This table holds the shear modulus and Poisson's ratio of 7 crystals of space group Pm. The numbers come from SevenNet-0 calculations run in SevenNet. No calculation is needed for the mean atomic mass. The formula gives it.

| crystal | mean atomic mass (u) | shear modulus (GPa) | Poisson's ratio |
|---|---|---|---|
| HfTiW2Si4 | 88 | 38.8 | 0.39 |
| Zn4Te2SeS | 78 | 13.6 | 0.37 |
| GaIn2BAs4 | 76 | 19.4 | 0.34 |
| AlGa3SbAs3 | 73 | 22.8 | 0.31 |
| HfCo2PdSi4 | 64 | 43.8 | 0.36 |
| Zr3NiSi4 | 56 | 53.2 | 0.33 |
| La3Y3Nb2O14 | 50 | 64.7 | 0.24 |

- Crystals with a higher mean atomic mass tend to have a lower shear modulus.
- Take HfTiW2Si4 and GaIn2BAs4. The mean atomic mass of HfTiW2Si4 is higher (88 u vs. 76 u), but its shear modulus is higher (38.8 GPa vs. 19.4 GPa). This goes against the trend.
- La3Y3Nb2O14 has the highest shear modulus in the table, with 64.7 GPa. Zn4Te2SeS has the lowest shear modulus, with 13.6 GPa.